**Calculated band gap and ionisation energy of films with (100) faces**

The table lists the band gap and ionisation energy of 14 films with (100) faces, calculated with RPBE in VASP 6.6.1. All structures were first relaxed with PBEsol and then used for these calculations.

```
crystal         crystal structure             film  band gap (eV)  ionisation energy (eV)
ZrSiO4(100)                 I-4m2            5.6 Å            3.3                   5.688
HfO2(100)                  Pca2_1            5.2 Å            4.2                   7.245
Sr2HfTiO6(100)               I4/m           11.2 Å            3.1                   6.031
YScO3(100)                   C2/m            5.8 Å            3.7                   5.511
ZnCdF4(100)                  Cmmm           13.9 Å            2.8                   8.211
Al5As2P3(100)                Imm2            7.9 Å            1.3                   5.544
Si5Ge(100)                  I-4m2  7.8 Å, H-capped            1.2                   4.664
SiGeSn(100)                  Ima2  4.1 Å, H-capped            1.9                   4.857
Ga3Sb2As(100)                Imm2            8.4 Å            0.8                   4.567
NbGaO4(100)                  C2/m           17.9 Å            3.4                   7.535
Al3Ga2Sb5(100)                 C2           19.4 Å            0.6                   4.482
In2TeS(100)                Pmn2_1            8.4 Å            0.9                   5.276
GeO2(100)                P4_2/mnm           11.1 Å            2.1                   8.266
Sr2MgB2S6(100)               C2/m           14.5 Å            1.6                   4.373
```

Ordered by ionisation energy, the crystals fall roughly into the same order of band gap. Compared with YScO3(100), GeO2(100) has a higher ionisation energy (8.266 eV against 5.511 eV) but a smaller band gap (2.1 eV against 3.7 eV), contrary to the trend.

The 6 crystals that contain oxygen have a mean band gap of 3.3 eV, the others one of 1.4 eV. The band gap ranges from 0.6 eV for Al3Ga2Sb5(100) to 4.2 eV for HfO2(100). YScO3(100) and Al5As2P3(100) are almost alike in ionisation energy, at 5.511 eV and 5.544 eV, while their values of band gap, 3.7 eV and 1.3 eV, are well apart.